**Calculated maximum zone-centre phonon frequency without LO shift and Poisson's ratio of crystals of four elements**

The table lists the maximum zone-centre phonon frequency without LO shift and Poisson's ratio of 9 crystals of four elements, which we calculate with SevenNet-l3i5 in SevenNet.

```
crystal            max. phonon at Γ, no LO shift (cm⁻¹)  Poisson's ratio
Ba2TiPbO6 (Amm2)                                  657.9             0.24
CsKHCl (P4mm)                                     576.2             0.28
LaYAl2O6 (P2_1/c)                                 836.8             0.29
Hf2NbVN4 (C2/m)                                   569.7             0.31
ZrHf2SnO8 (Pm)                                    686.6             0.32
SnPbTeO2 (I4mm)                                   461.2             0.34
Zn2Cd2SeS3 (Cm)                                   292.6             0.36
HfTiMo2Si8 (Pm)                                   397.3             0.38
VCoNiSi6 (I4mm)                                   435.7             0.40
```

The largest value of the maximum zone-centre phonon frequency without LO shift belongs to LaYAl2O6 (836.8 cm⁻¹) and the smallest to Zn2Cd2SeS3 (292.6 cm⁻¹). In most cases a higher Poisson's ratio comes with a lower maximum zone-centre phonon frequency without LO shift. A case that does not fit is the comparison of LaYAl2O6 (Poisson's ratio 0.29, maximum zone-centre phonon frequency without LO shift 836.8 cm⁻¹) with Ba2TiPbO6 (Poisson's ratio 0.24, maximum zone-centre phonon frequency without LO shift 657.9 cm⁻¹), where the higher Poisson's ratio is accompanied by a higher maximum zone-centre phonon frequency without LO shift. Calculations of this kind leave open whether each crystal can actually be made, and some of the crystals exist only on paper.